Crystals of space group P6_3/mcm that contain silicon: lattice parameter a and maximum zone-centre phonon frequency without LO shift

Each of the 8 crystals of space group P6_3/mcm that contain silicon in the table was calculated with MACE-MPA-0 in MACE, and the columns give the lattice parameter a and maximum zone-centre phonon frequency without LO shift that came out.

| crystal | a (Å) | max. phonon at Γ, no LO shift (cm⁻¹) |
|---|---|---|
| In2Si3O9 | 6.3861 | 1048 |
| Lu2Si3O9 | 6.4667 | 1058 |
| Y2Si3O9 | 6.5924 | 1036 |
| Ti3W2Si3 | 7.4319 | 420 |
| Nb3W2Si3 | 7.4919 | 394 |
| Hf3W2Si3 | 7.6274 | 344 |
| Zr3Mo2Si3 | 7.7422 | 336 |
| Zr3Ta2Si3 | 7.8262 | 353 |

The highest maximum zone-centre phonon frequency without LO shift belongs to Lu2Si3O9 (1058 cm⁻¹), the lowest maximum zone-centre phonon frequency without LO shift to Zr3Mo2Si3 (336 cm⁻¹). There is a tendency in the table: a larger lattice parameter a mostly comes with a lower maximum zone-centre phonon frequency without LO shift. The tendency does not hold for Lu2Si3O9 and In2Si3O9. The lattice parameter a of Lu2Si3O9 is larger, 6.4667 Å compared with 6.3861 Å, but its maximum zone-centre phonon frequency without LO shift, 1058 cm⁻¹, is higher than that of In2Si3O9, 1048 cm⁻¹.